Maximum atomic spin moment and maximum gap near the Fermi level of point defects in crystals that contain hafnium

Below are maximum atomic spin moment and maximum gap near the Fermi level for 9 point defects in crystals that contain hafnium. Every value is a calculated result. The calculations used revPBE and were run in SIESTA. The crystal structures were relaxed beforehand with PBEsol.

| crystal | crystal structure | defect | max. spin moment of an atom (μB) | max. gap near the Fermi level (eV) |
|---|---|---|---|---|
| Hf2SiGeO8 | I-4 | Nb-doped, cell of 24 atoms | 0.796 | 2.90 |
| Hf3N2O3 | Cmcm | Nb-doped, cell of 32 atoms | 0.700 | 2.59 |
| ZrHfO4 | P-4m2 | Hf vacancy, cell of 23 atoms | 0.660 | 2.97 |
| Sr2HfTiO6 | I4/m | 8.33% N | 0.601 | 1.95 |
| ZrHfSiGeO8 | I-4 | Hf vacancy, cell of 47 atoms | 0.494 | 4.00 |
| ZrHf2TiO8 | Pm | In-doped, cell of 24 atoms | 0.350 | 2.91 |
| ZrHf3O8 | Pmm2 | Bi-doped, cell of 24 atoms | 0.169 | 3.23 |
| Zr3HfO8 | Amm2 | La-doped, cell of 24 atoms | 0.124 | 4.04 |
| HfO2 | P4_2/nmc | Y-doped, cell of 24 atoms | 0.080 | 4.77 |

The maximum gap near the Fermi level ranges from 1.95 eV for Sr2HfTiO6 with 8.33% N to 4.77 eV for Y-doped HfO2. As a rule, the maximum gap near the Fermi level is smaller in crystals whose maximum atomic spin moment is larger. The tendency does not hold for every pair. For Nb-doped Hf2SiGeO8, the maximum atomic spin moment is larger than for Sr2HfTiO6 with 8.33% N (0.796 μB and 0.601 μB), but the maximum gap near the Fermi level is larger (2.90 eV and 1.95 eV).